# Exercise: elastic constant C33, elastic constant C44 and Young's modulus for a set of crystals of space group I422

We calculated the elastic constant C33, elastic constant C44 and Young's modulus for 6 crystals of space group I422 with PET-MAD-S 1.6 in UPET. The results are given in the table.

\begin{tabular}{lrrr}
\hline
crystal & C33 (GPa) & C44 (GPa) & Young's modulus (GPa) \\
\hline
V2Se8I & 106.93 & 2.4 & 22 \\
Nb2Se8I & 82.36 & 3.7 & 22 \\
In4CuAg & 90.08 & 8.0 & 39 \\
Al4CuRh & 143.29 & 20.7 & 52 \\
Al4CuIr & 227.96 & 21.6 & 87 \\
ZnAl4Cu & 182.88 & 32.8 & 109 \\
\hline
\end{tabular}

When the crystals were compared by elastic constant C44 and by Young's modulus, a higher elastic constant C44 was mostly matched by a higher Young's modulus. For the 3 entries that contain aluminium, the mean Young's modulus came to 83 GPa, whereas the other entries gave 28 GPa.